Listed below are 8 crystals that contain platinum together with their minimum optical phonon frequency, formation energy and density. The values come from MACE-MPA-0 calculations performed in MACE 0.3.16.

```
crystal     structure  min. optical phonon at Γ (cm⁻¹)  formation energy (eV/atom)  density (g/cm³)
NiPt           P4/mmm                            162.3                      -0.094           15.732
Fe2Co3Pt3        Pmmm                             86.2                      -0.148           13.691
NbNiPt           Imm2                            118.6                      -0.506           12.994
AlPt             R-3m                            129.4                      -0.768           12.269
FeCo3Ni3Pt       P4mm                            113.4                      -0.041           10.629
Pd3PtSi4           R3                             72.2                      -0.420            9.065
Al3Cu2Pt         Fmm2                             35.9                      -0.329            7.764
MgScPtSi       P6_3mc                             77.5                      -0.763            6.952
```

- In general, the minimum optical phonon frequency rises with the density, though not in every case.
- One departure concerns Fe2Co3Pt3 and AlPt. The density is 13.691 g/cm³ for Fe2Co3Pt3 and 12.269 g/cm³ for AlPt, while the minimum optical phonon frequency is 86.2 cm⁻¹ and 129.4 cm⁻¹ respectively, so the minimum optical phonon frequency of Fe2Co3Pt3 is lower despite the higher density.
- For the 3 entries that contain nickel, the density averages 13.118 g/cm³. The corresponding mean for the other entries is 9.948 g/cm³.
- Of all entries, NiPt shows the highest density (15.732 g/cm³). At the other end stands MgScPtSi, with 6.952 g/cm³.